# The maximum atomic spin moments of crystals that contain titanium

The table below holds the maximum atomic spin moments of 15 crystals that contain titanium, obtained from HSE06 calculations performed in the unnamed plane-wave code. These calculations start from structures relaxed with PBE. Unlike the other columns, the mean atomic mass comes directly from the formula, not from the calculations.

| crystal | structure | max. spin moment of an atom (μB) | mean atomic mass (u) |
|---|---|---|---|
| HfTi2VS8 | Pmmm | 1.424 | 48.47 |
| HfTi2VO8 | Pmmm | 0.863 | 37.76 |
| TiVO4 | I4_1md | 0.790 | 27.13 |
| KTi2FeO6 | P4/mmm | 4.181 | 28.67 |
| Sr2TiRuO6 | P4/mmm | 1.129 | 42.02 |
| Ti3TaO8 | P2/m | 0.372 | 37.71 |
| TiV3O8 | Pmm2 | 0.834 | 27.39 |
| TiNbO4 | P-42_1m | 0.563 | 34.13 |
| HfTiWO6 | Imm2 | 1.028 | 56.24 |
| TiIn3O6 | R3 | 0.296 | 48.83 |
| TiVMn2O6 | R3 | 4.103 | 30.47 |
| Li2TiCoO4 | Cm | 2.588 | 23.08 |
| Ti3VO8 | P2/m | 0.927 | 26.88 |
| TiVO4 | P2_1/c | 0.811 | 27.13 |
| TiRuO4 | P2_1/c | 1.211 | 35.49 |

Knowing the maximum atomic spin moment of a crystal in this table says little about its mean atomic mass. At the extremes of maximum atomic spin moment lie KTi2FeO6, with 4.181 μB, and TiIn3O6, with 0.296 μB.